### Lattice parameter a and formation energy of crystals of the NiAs type that contain nitrogen

For 7 crystals of the NiAs type that contain nitrogen I calculated the lattice parameter a and formation energy with r2SCAN, using VASP. The results are in the table.

| crystal | a (Å) | formation energy (eV/atom) |
|---|---|---|
| TcN | 2.7973 | -0.03 |
| GaN | 2.9708 | -0.07 |
| MoN | 2.9062 | -0.52 |
| VN | 2.7577 | -1.25 |
| PaN | 3.4210 | -1.33 |
| AlN | 2.8302 | -1.36 |
| TiN | 2.9322 | -1.75 |

Across these crystals, knowing the formation energy told little about the lattice parameter a. The lowest formation energy belonged to TiN (-1.75 eV/atom) and the highest formation energy to TcN (-0.03 eV/atom).